# Results for crystals of space group R-3m that contain oxygen: band gap and formation energy

PBEsol calculations in VASP 6.6.1 give the band gap and formation energy shown below for 11 crystals of space group R-3m that contain oxygen. Mean atomic masses come directly from the formulas, not from the calculations.

| crystal | band gap (eV) | mean atomic mass (u) | formation energy (eV/atom) |
|---|---|---|---|
| ZrHf3O8 | 3.5 | 63 | −3.595 |
| Ba3Zr2Nb2O12 | 2.1 | 51 | −3.168 |
| Mg6SnO7 | 0.5 | 27 | −2.495 |
| Pb3P2O8 | 3.3 | 62 | −1.959 |
| Li4NbZn3O8 | 0.0 | 28 | −1.907 |
| LaTaTe2O2 | 0.0 | 101 | −1.448 |
| GaAuO2 | 0.0 | 75 | −1.248 |
| Fe3Co3O8 | 0.0 | 34 | −1.149 |
| ZnSn4O5 | 0.0 | 62 | −0.947 |
| CoNiO2 | 0.0 | 37 | −0.943 |
| AuSbO2 | 0.0 | 88 | −0.631 |

Where the formation energy is higher, the band gap is usually smaller. Compared with Ba3Zr2Nb2O12, Pb3P2O8 has a higher formation energy (−1.959 eV/atom, −3.168 eV/atom) and still a larger band gap (3.3 eV, 2.1 eV). The highest formation energy belongs to AuSbO2 (−0.631 eV/atom), the lowest to ZrHf3O8 (−3.595 eV/atom).